Results for crystals that contain potassium: Poisson's ratio, volume per atom and elastic constant C13

The table lists the Poisson's ratio, volume per atom and elastic constant C13 of 12 crystals that contain potassium, all calculated with PET-OMat-S in UPET.

```
crystal             Poisson's ratio  volume per atom (Å³)  C13 (GPa)
K3BaSe2I (P4/mmm)            0.3183                 44.31       5.41
K3BaSe2Br (P4/mmm)           0.3138                 41.54       6.22
K3BaSe2Cl (P4/mmm)           0.3351                 40.29       4.60
K4CdP2 (R-3m)                0.2891                 36.84       8.64
K4CuAs2 (R-3m)               0.2883                 36.34       7.47
CsK3Cl4 (R-3m)               0.2668                 35.23      11.03
KSnAs (P6_3mc)               0.2448                 32.78      12.18
KMgAs (P4/nmm)               0.2228                 27.52      14.51
KMgP (P4/nmm)                0.2193                 25.40      16.64
KLiSe (P4/nmm)               0.2357                 24.94      15.57
KSbSO2 (P4mm)                0.2632                 19.52      29.58
K2ZrMoO6 (P4/mmm)            0.2289                 13.62      56.06
```

The table shows a tendency for the elastic constant C13 to drop as the Poisson's ratio rises. KSbSO2 and KMgAs go against this tendency. KSbSO2 has the higher Poisson's ratio (0.2632 against 0.2228), yet its elastic constant C13, 29.58 GPa, is higher than that of KMgAs, 14.51 GPa. K2ZrMoO6 and KMgP do not follow the tendency either. K2ZrMoO6 reaches the higher Poisson's ratio of the two (0.2289 against 0.2193), yet its elastic constant C13 (56.06 GPa) is higher than that of KMgP (16.64 GPa).